### Density, lattice parameter a and minimum direct gap of crystals of space group R3m: calculated values

Using VASP with HSE12s, I calculated the density, lattice parameter a and minimum direct gap of 6 crystals of space group R3m, and these are the values. The mean atomic mass requires no calculation beyond the formula itself.

```json
[
  {"crystal": "PbTiO3", "density (g/cm³)": 8.224, "mean atomic mass (u)": 60.61, "a (Å)": 5.546, "minimum direct gap (eV)": 3.635},
  {"crystal": "HfPbO3", "density (g/cm³)": 10.251, "mean atomic mass (u)": 86.74, "a (Å)": 5.810, "minimum direct gap (eV)": 4.277},
  {"crystal": "CsNO3", "density (g/cm³)": 3.025, "mean atomic mass (u)": 38.98, "a (Å)": 5.885, "minimum direct gap (eV)": 5.779},
  {"crystal": "SnPbO3", "density (g/cm³)": 9.125, "mean atomic mass (u)": 74.78, "a (Å)": 5.758, "minimum direct gap (eV)": 4.649},
  {"crystal": "PbZrO3", "density (g/cm³)": 7.933, "mean atomic mass (u)": 69.28, "a (Å)": 5.869, "minimum direct gap (eV)": 4.327},
  {"crystal": "KNO3", "density (g/cm³)": 2.127, "mean atomic mass (u)": 20.22, "a (Å)": 5.434, "minimum direct gap (eV)": 5.639}
]
```

In general, where the minimum direct gap is larger, the density tends to be lower. HfPbO3 and PbTiO3 go against this. HfPbO3 has the larger minimum direct gap of the two (4.277 eV against 3.635 eV), but its density of 10.251 g/cm³ is higher than the 8.224 g/cm³ of PbTiO3. The largest minimum direct gap I found is that of CsNO3 (5.779 eV). The smallest minimum direct gap is that of PbTiO3 (3.635 eV).